# Density and volume per atom for a set of crystals that contain titanium

For 8 crystals that contain titanium, the density and volume per atom were calculated with vdW-DF-cx, using Quantum ESPRESSO 7.5, and the results are collected in the following table. Unlike the other columns, the mean atomic mass is obtained from the formula alone and was not calculated.

```
crystal          density (g/cm³)  volume per atom (Å³)  mean atomic mass (u)
Hf3TiN4 (Pm-3m)             12.1                10.972                  79.9
PbTiO3 (P4mm)                8.1                12.405                  60.6
TiMo3S8 (P-6m2)              4.6                17.775                  49.3
TiMo3N4 (Pm-3m)              8.3                 9.808                  49.0
Zr3TiN4 (Pm-3m)              6.9                11.355                  47.2
BaTiO3 (P4mm)                6.1                12.685                  46.6
ZrTiN2 (P4/mmm)              6.4                10.790                  41.8
TiAl (P4/mmm)                3.9                15.838                  37.4
```

- The density ranges from 3.9 g/cm³ for TiAl to 12.1 g/cm³ for Hf3TiN4.
- If the crystals are compared pairwise, the one with the larger volume per atom mostly has the lower density.
- If PbTiO3 is compared with ZrTiN2, the tendency is seen to be reversed. The volume per atom of PbTiO3 (12.405 Å³) is larger than that of ZrTiN2 (10.790 Å³), whereas its density (8.1 g/cm³) is higher than that of ZrTiN2 (6.4 g/cm³).
- That PbTiO3 is denser than ZrTiN2 follows from the mean atomic masses, 60.6 u and 41.8 u. The heavier atoms of PbTiO3 outweigh the effect of its larger volume per atom.
- If Hf3TiN4 is compared with ZrTiN2, the values of volume per atom, 10.972 Å³ and 10.790 Å³, are seen to be close, while those of density, 12.1 g/cm³ and 6.4 g/cm³, are not.
- The table may be divided into the 4 crystals that contain nitrogen and the others. The mean density is 8.4 g/cm³ in the first group and 5.7 g/cm³ in the second.